The table lists the density of states near the Fermi level, longitudinal speed of sound and elastic constant C11 of 12 crystals that contain boron. All values were calculated with PBEsol in VASP.

| crystal | structure | DOS within 0.2 eV of the Fermi level (states/eV per atom) | longitudinal speed of sound (km/s) | C11 (GPa) |
|---|---|---|---|---|
| FeB2 | P6/mmm | 0.6 | 9.1 | 588 |
| NdB6 | Pm-3m | 2.0 | 8.0 | 477 |
| Zr2BC | P-3m1 | 0.4 | 7.4 | 318 |
| Ni2B | I4/mcm | 0.6 | 7.2 | 444 |
| OsB2 | P6_3/mmc | 0.3 | 6.8 | 486 |
| GaBAsP | R3m | 0.1 | 6.6 | 203 |
| AlBSbP | P3m1 | 0.3 | 6.4 | 181 |
| WB | WC type | 0.8 | 5.4 | 398 |
| In2BAsP2 | I-4m2 | 0.1 | 5.0 | 119 |
| Ga2BSbAs2 | I-4m2 | 0.1 | 4.9 | 131 |
| In3BSb4 | P-43m | 0.1 | 3.8 | 73 |
| In2BSb3 | I-4m2 | 0.1 | 3.8 | 77 |

Averaged over the 3 crystals that contain indium, the longitudinal speed of sound is 4.2 km/s. The other crystals average 6.9 km/s. Where the longitudinal speed of sound is higher, the elastic constant C11 is usually higher too.

The tendency does not hold for Zr2BC and OsB2. Although the longitudinal speed of sound of Zr2BC is higher (7.4 km/s against 6.8 km/s), its elastic constant C11 is lower (318 GPa against 486 GPa). A second deviation occurs for GaBAsP and WB. Although the longitudinal speed of sound of GaBAsP is higher (6.6 km/s against 5.4 km/s), its elastic constant C11 is lower (203 GPa against 398 GPa).